## Crystals that contain oxygen: minimum direct gaps

For 8 crystals that contain oxygen I computed the minimum direct gaps with LDA in FLEUR MaX-R8.1, and the results are collected in the table below. Before these calculations, all structures had been relaxed with PBEsol. The mean atomic mass given in the table is derived from the formula alone.

\begin{tabular}{lrr}
\hline
crystal & minimum direct gap (eV) & mean atomic mass (u) \\
\hline
Zr3PbO4F6 (Fm-3m) & 3.439 & 47.1 \\
Ba2MgWO6 (Fm-3m) & 2.899 & 57.9 \\
ZrSi3O8 (Cmmm) & 2.782 & 25.3 \\
ZrTiO4 (I-4m2) & 2.486 & 33.8 \\
SiO2 (fluorite) & 1.809 & 20.0 \\
K2NbSbO6 (P4/mmm) & 1.320 & 38.9 \\
Ba2TaAlO6 (P4/mmm) & 1.250 & 57.9 \\
InCuW2O8 (P2) & 0.685 & 56.2 \\
\hline
\end{tabular}

Sorting by minimum direct gap tells little about the mean atomic mass here, as the two do not appear to be related. For the 3 crystals that contain zirconium, the mean minimum direct gap is 2.902 eV. The rest of the table averages 1.593 eV. The minimum direct gap is largest for Zr3PbO4F6, at 3.439 eV, and smallest for InCuW2O8, at 0.685 eV.